For 7 crystals of space group I4/mmm that contain gold, the volume per atom and density were calculated with SevenNet-0 using SevenNet 0.13.0. The results are collected in the following table. The mean atomic mass in the table is not a calculated result but follows directly from the chemical formula.

```
crystal	volume per atom (Å³)	mean atomic mass (u)	density (g/cm³)
InAu3Bi2	26.119	187.3	11.9
CeAu2Si2	19.268	118.0	10.2
ZrAu2	19.255	161.7	13.9
TiAu2	17.334	147.3	14.1
ScAu2	18.798	146.3	12.9
TiAu8	17.802	180.4	16.8
HfAu2	18.753	190.8	16.9
```

Ordering the crystals by density shows that the volume per atom mostly runs the other way. Those with a higher density usually have a smaller volume per atom. Against this tendency, HfAu2 has a higher density than TiAu2 (16.9 g/cm³ and 14.1 g/cm³) but a larger volume per atom (18.753 Å³ and 17.334 Å³). Since density is mean atomic mass over volume per atom, a larger volume per atom can be outweighed by heavier atoms. This is the case for HfAu2, whose mean atomic mass of 190.8 u exceeds the 147.3 u of TiAu2, making HfAu2 the denser of the two. The volume per atom ranges from 17.334 Å³ for TiAu2 to 26.119 Å³ for InAu3Bi2.